This table holds calculated values, not measured ones: the mean nearest-neighbour distance and formation energy of 10 crystals of space group R3m, obtained with LDA in VASP. The mean atomic mass is given by the formula and does not depend on the calculations.

| crystal | mean nearest-neighbour distance (Å) | mean atomic mass (u) | formation energy (eV/atom) |
|---|---|---|---|
| CdPbTe2 | 2.839 | 143.70 | −0.18 |
| LaCe2Ir9 | 2.730 | 179.09 | −0.52 |
| TaCuIr3W | 2.539 | 167.50 | 0.00 |
| CoSnSb2 | 2.503 | 105.29 | 0.24 |
| Ge9Sn | 2.451 | 77.24 | 0.03 |
| Ge2Pb5C3 | 2.282 | 121.73 | 0.57 |
| Al4SnC2 | 2.133 | 35.81 | 0.08 |
| BaSrTi2O6 | 2.079 | 41.67 | −3.56 |
| HfTiC2 | 2.043 | 62.59 | −0.17 |
| MgAlGa3CdO8 | 1.953 | 35.78 | −2.47 |

A higher mean atomic mass usually goes with a larger mean nearest-neighbour distance here. The tendency does not hold for HfTiC2 and Al4SnC2. The mean atomic mass of HfTiC2 is 62.59 u and that of Al4SnC2 is 35.81 u, but the mean nearest-neighbour distance of HfTiC2, 2.043 Å, is smaller than the 2.133 Å of Al4SnC2.